## Effective electron mass and band gap of crystals of space group C2/m that contain oxygen

This table holds calculated effective electron mass and band gap for 13 crystals of space group C2/m that contain oxygen. The calculations used PBE and were run in CP2K. Before these calculations, all structures had been relaxed with PBEsol. PBE usually gives band gaps smaller than measured values.

| crystal | electron mass (mₑ) | band gap (eV) |
|---|---|---|
| ZnSnO3 | 0.165 | 0.754 |
| HfSn3O8 | 0.272 | 1.952 |
| Mg4ZnCdO6 | 0.277 | 2.170 |
| Mg3ZnO4 | 0.308 | 3.168 |
| Mg4ZnO5 | 0.319 | 3.404 |
| Al2Ga2GeO8 | 0.338 | 2.996 |
| HfGeO4 | 0.504 | 3.525 |
| Nb2O5 | 0.593 | 2.158 |
| BaGeP2O8 | 0.649 | 4.352 |
| ScAl2Cu3O6 | 0.675 | 2.043 |
| Zr2TiGeO8 | 0.709 | 1.452 |
| Zr2TiSiO8 | 1.007 | 1.496 |
| Mn3CrAgO8 | 2.245 | 0.318 |

Mn3CrAgO8 has the largest effective electron mass in the table, at 2.245 mₑ. ZnSnO3 has the smallest, at 0.165 mₑ. No clear link between the band gap and the effective electron mass is seen here.